Computed substitution energy and distance to the site's neighbours of selected manganese-doped crystals

This section collects substitution energy and distance to the site's neighbours for 10 manganese-doped crystals. All values are my own PET-OMat-S results from UPET.

```
crystal  crystal structure                      defect  substitution energy (eV)  mean distance to neighbours (Å)
NbRu2Mo             P4/mmm  Mn-doped, cell of 32 atoms                    −0.177                            2.716
Mo3Te4                 R-3  Mn-doped, cell of 28 atoms                    −0.092                            2.685
Fe2B                I4/mcm  Mn-doped, cell of 24 atoms                    −0.013                            2.494
Nb                     bcc  Mn-doped, cell of 54 atoms                     0.160                            2.788
TaCo3           Cu3Au type  Mn-doped, cell of 32 atoms                     0.420                            2.592
Ti                     fcc  Mn-doped, cell of 27 atoms                     0.466                            2.877
Mo                     bcc  Mn-doped, cell of 32 atoms                     0.487                            2.720
W                      bcc  Mn-doped, cell of 32 atoms                     0.615                            2.735
SiGe2                 Imm2  Mn-doped, cell of 30 atoms                     1.701                            2.440
SiGe           zinc blende  Mn-doped, cell of 54 atoms                     1.770                            2.432
```

I find the largest value of distance to the site's neighbours for Mn-doped Ti, 2.877 Å, and the smallest for Mn-doped SiGe, 2.432 Å. There is no evident tendency linking distance to the site's neighbours and substitution energy among these entries. The energies below are for neutral defects, taking the pure elements as the source and sink of the exchanged atoms.